For 7 crystals of space group P4/mmm that contain oxygen, the volume per atom and formation energy were calculated with r2SCAN using VASP 6.6.1, and the results are collected in the following table. While the other quantities were calculated, the mean atomic mass is obtained simply from the formula.

```json
[
  {"crystal": "Zr3HfO8", "volume per atom (Å³)": 10.91, "mean atomic mass (u)": 48.3, "formation energy (eV/atom)": -3.77},
  {"crystal": "Ba2LaNbCu2O8", "volume per atom (Å³)": 13.57, "mean atomic mass (u)": 54.4, "formation energy (eV/atom)": -2.64},
  {"crystal": "BaGa2SnO6", "volume per atom (Å³)": 11.62, "mean atomic mass (u)": 49.1, "formation energy (eV/atom)": -1.80},
  {"crystal": "K3TaBi2O9", "volume per atom (Å³)": 14.03, "mean atomic mass (u)": 57.3, "formation energy (eV/atom)": -1.80},
  {"crystal": "TiPbSeO2", "volume per atom (Å³)": 16.50, "mean atomic mass (u)": 73.2, "formation energy (eV/atom)": -1.80},
  {"crystal": "LiAgO", "volume per atom (Å³)": 11.91, "mean atomic mass (u)": 43.6, "formation energy (eV/atom)": -1.03},
  {"crystal": "CrTeO6", "volume per atom (Å³)": 12.49, "mean atomic mass (u)": 34.4, "formation energy (eV/atom)": -0.95}
]
```

The mean atomic mass and the volume per atom tend to rise together: most crystals with a higher mean atomic mass also have a larger volume per atom. The comparison of Zr3HfO8 with CrTeO6 runs against this pattern. Although Zr3HfO8 has a higher mean atomic mass (48.3 u versus 34.4 u), its volume per atom of 10.91 Å³ is smaller than that of CrTeO6 (12.49 Å³).